This table summarizes calculated values of shear modulus, elastic constant C11 and Debye temperature for 9 crystals of two elements. Each value comes from vdW-DF-cx, as implemented in VASP.

| crystal | shear modulus (GPa) | C11 (GPa) | elastic Debye temperature (K) |
|---|---|---|---|
| VC (rock salt) | 224.22 | 695.8 | 981 |
| MoSb (CsCl type) | 94.65 | 306.7 | 388 |
| FeMo (CsCl type) | 57.79 | 275.1 | 350 |
| GaP (zinc blende) | 52.17 | 131.7 | 431 |
| LaAl2 (cubic Laves) | 47.55 | 145.4 | 368 |
| BaAl2 (cubic Laves) | 32.95 | 88.5 | 314 |
| LaIn3 (Cu3Au type) | 32.60 | 95.2 | 230 |
| GaSb (zinc blende) | 29.12 | 77.5 | 248 |
| NaIn3 (Cu3Au type) | 13.60 | 47.3 | 170 |

In most cases, a crystal with a higher shear modulus than another also has a higher Debye temperature. An example of an exception is provided by MoSb and GaP. The shear modulus is higher for MoSb (94.65 GPa) than for GaP (52.17 GPa), but the Debye temperature is lower for MoSb, at 388 K against 431 K. In terms of Debye temperature, the table spans from NaIn3, at 170 K, up to VC, at 981 K.